This table holds calculated values of transverse speed of sound, bulk modulus, density and maximum zone-centre phonon frequency without LO shift for 12 crystals of two elements. The calculations used PET-MAD-S 1.6 and were run in UPET.

| crystal | transverse speed of sound (km/s) | bulk modulus (GPa) | density (g/cm³) | max. phonon at Γ, no LO shift (cm⁻¹) |
|---|---|---|---|---|
| AgSn3 (Cu3Au type) | 1.02 | 53.1 | 7.89 | 101.7 |
| Zn2Ge (antifluorite) | 1.97 | 69.1 | 6.34 | 145.9 |
| ZnTe (zinc blende) | 2.08 | 47.2 | 5.62 | 179.6 |
| CdSe (wurtzite) | 1.71 | 48.4 | 5.51 | 183.4 |
| Pd3Mo (I4/mmm) | 2.58 | 188.1 | 11.62 | 206.0 |
| NbMo (Imma) | 2.53 | 151.1 | 9.26 | 210.7 |
| AgS (zinc blende) | 1.16 | 68.8 | 5.16 | 216.6 |
| ZrZn3 (Cu3Au type) | 2.76 | 103.5 | 7.28 | 229.8 |
| InP (wurtzite) | 2.51 | 65.2 | 4.71 | 322.1 |
| TiAl3 (Cu3Au type) | 4.40 | 96.0 | 3.45 | 363.3 |
| Zr3C2 (P-3m1) | 3.46 | 118.6 | 6.18 | 571.6 |
| GeO2 (rutile) | 4.86 | 237.5 | 6.22 | 841.7 |

At the top of the transverse speed of sound range stands GeO2 with 4.86 km/s. At the bottom stands AgSn3 with 1.02 km/s. The table shows a tendency for the maximum zone-centre phonon frequency without LO shift to rise along with the transverse speed of sound. An exception appears between ZnTe (transverse speed of sound 2.08 km/s, maximum zone-centre phonon frequency without LO shift 179.6 cm⁻¹) and AgS (transverse speed of sound 1.16 km/s, maximum zone-centre phonon frequency without LO shift 216.6 cm⁻¹). The transverse speed of sound is higher for ZnTe, but its maximum zone-centre phonon frequency without LO shift is lower.